# Calculated minimum direct gap, ionisation energy and electron affinity of films with (11-20) faces

The table lists the minimum direct gap, ionisation energy and electron affinity of 13 films with (11-20) faces, calculated with r2SCAN+rVV10 in the unnamed code.

```
crystal            crystal structure             film  minimum direct gap (eV)  ionisation energy (eV)  electron affinity (eV)
LiNbO3(11-20)                    R3c            7.7 Å                     3.32                     7.5                     4.2
MgZnO2(11-20)                    R3m            6.5 Å                     2.35                     5.7                     3.3
SiC2(11-20)                     P3m1            8.8 Å                     0.30                     5.0                     4.9
LaY4N5(11-20)                   R-3m            7.0 Å                     1.15                     2.8                     1.7
ZnInAsTe(11-20)                  R3m            4.3 Å                     2.14                     5.4                     3.5
Zn2AsBr(11-20)                   R3m            4.0 Å                     3.16                     6.0                     3.2
MgCdS2(11-20)                   P3m1            6.1 Å                     3.02                     6.4                     3.4
MgCN2(11-20)                P6_3/mmc            8.1 Å                     3.61                     5.3                     1.8
RbPb2AsBr2(11-20)              P-6m2            6.4 Å                     0.85                     4.6                     3.8
Al4SbAsP2(11-20)                 R3m            8.0 Å                     1.51                     5.4                     4.2
Si2Ge(11-20)                    P3m1  7.8 Å, H-capped                     1.42                     4.8                     3.3
Si3Ge(11-20)                     R3m  3.9 Å, H-capped                     2.38                     5.2                     2.8
CaClF(11-20)                P6_3/mmc            3.9 Å                     6.18                     8.4                     2.2
```

Of all entries, CaClF(11-20) has the largest minimum direct gap (6.18 eV) and SiC2(11-20) the smallest minimum direct gap (0.30 eV). Most crystals with a higher ionisation energy also show a larger minimum direct gap. Compared with MgCN2(11-20), MgZnO2(11-20) goes against the tendency. Its ionisation energy is higher (5.7 eV against 5.3 eV), but its minimum direct gap is smaller (2.35 eV against 3.61 eV). The 3 crystals that contain silicon have a mean minimum direct gap of 1.37 eV. The others have a mean minimum direct gap of 2.73 eV.